### Calculated band gap and mean nearest-neighbour distance of crystals that contain silver

We calculated the band gap and mean nearest-neighbour distance of 11 crystals that contain silver with HSEsol, using the unnamed plane-wave code. The results are collected in the table. Mind that the mean atomic mass is not calculated here. It is fixed by the chemical formula.

\begin{tabular}{lrrr}
\hline
crystal & band gap (eV) & mean atomic mass (u) & mean nearest-neighbour distance (Å) \\
\hline
InAgO2 (R-3m) & 1.64 & 63.67 & 2.08 \\
LiAl2AgS4 (I-4) & 3.90 & 37.13 & 2.31 \\
LiAl2AgSe4 (I-4) & 3.13 & 60.58 & 2.43 \\
Cu2AgSn3 (R-3c) & 0.00 & 98.52 & 2.61 \\
LiAl2AgTe4 (I-4) & 2.76 & 84.90 & 2.64 \\
Zr3Al3Ag2Pd (P-62m) & 0.00 & 75.20 & 2.66 \\
NaGa2AgTe4 (I-4) & 1.63 & 97.59 & 2.67 \\
CuAg2Sn3 (R-3c) & 0.00 & 105.90 & 2.70 \\
CuAg5Sn6 (R-3) & 0.00 & 109.60 & 2.72 \\
AgSn (NiAs type) & 0.00 & 113.29 & 2.81 \\
MgScAg2 (Heusler) & 0.00 & 71.25 & 2.89 \\
\hline
\end{tabular}

The largest mean nearest-neighbour distance in the table belongs to MgScAg2, at 2.89 Å. The smallest belongs to InAgO2, at 2.08 Å. In most cases, the crystals with a larger mean nearest-neighbour distance are those with a smaller band gap. Compare NaGa2AgTe4 with Cu2AgSn3. The mean nearest-neighbour distance of NaGa2AgTe4 is larger (2.67 Å against 2.61 Å), while its band gap is larger (1.63 eV against 0.00 eV), contrary to the tendency. Likewise, LiAl2AgSe4 does not follow the tendency when set beside InAgO2. Although LiAl2AgSe4 has a larger mean nearest-neighbour distance than InAgO2 (2.43 Å and 2.08 Å), its band gap is larger, at 3.13 eV against 1.64 eV for InAgO2.